Table of minimum optical phonon frequency, maximum zone-centre phonon frequency without LO shift, density and volume per atom for crystals of two elements

Here we list minimum optical phonon frequency, maximum zone-centre phonon frequency without LO shift, density and volume per atom for 10 crystals of two elements. The calculations used HSE12s and were run in the unnamed plane-wave code.

| crystal | min. optical phonon at Γ (cm⁻¹) | max. phonon at Γ, no LO shift (cm⁻¹) | density (g/cm³) | volume per atom (Å³) |
|---|---|---|---|---|
| Ti2N (I4_1/amd) | 231.9 | 664.12 | 5.0 | 12.3 |
| BaGa2 (P6/mmm) | 78.4 | 188.84 | 5.2 | 29.4 |
| RuS2 (rutile) | -38.5 | 493.61 | 5.4 | 16.8 |
| BaGe2 (CdI2 type) | 101.4 | 223.02 | 5.6 | 27.8 |
| BaSn2 (CdI2 type) | 85.2 | 161.02 | 5.8 | 35.8 |
| RuSe2 (rutile) | -56.1 | 295.99 | 7.3 | 19.7 |
| Zr2Ni (I4/mcm) | 127.4 | 207.74 | 7.3 | 18.3 |
| NiGe (Pnma) | 106.7 | 276.39 | 8.3 | 13.1 |
| FeNi3 (Cu3Au type) | 211.1 | 305.07 | 8.4 | 11.5 |
| TiIr3 (Cu3Au type) | 136.0 | 208.71 | 18.5 | 14.0 |

- Among these crystals, the maximum zone-centre phonon frequency without LO shift of Ti2N is highest, at 664.12 cm⁻¹. The maximum zone-centre phonon frequency without LO shift of BaSn2 is lowest, at 161.02 cm⁻¹.
- Crystals with a higher maximum zone-centre phonon frequency without LO shift mostly have a smaller volume per atom. There are exceptions.
- One exception is RuSe2. It has a higher maximum zone-centre phonon frequency without LO shift than TiIr3 (295.99 cm⁻¹ against 208.71 cm⁻¹), but its volume per atom is larger (19.7 Å³ against 14.0 Å³).
- RuS2 and NiGe also break the trend. Maximum zone-centre phonon frequency without LO shift: 493.61 cm⁻¹ for RuS2, 276.39 cm⁻¹ for NiGe. Volume per atom: 16.8 Å³ for RuS2, 13.1 Å³ for NiGe. So RuS2 has the higher maximum zone-centre phonon frequency without LO shift but the larger volume per atom.

The table lists phonon frequencies. Imaginary frequencies are written as negative numbers. Where one appears, the structure is not stable in this form.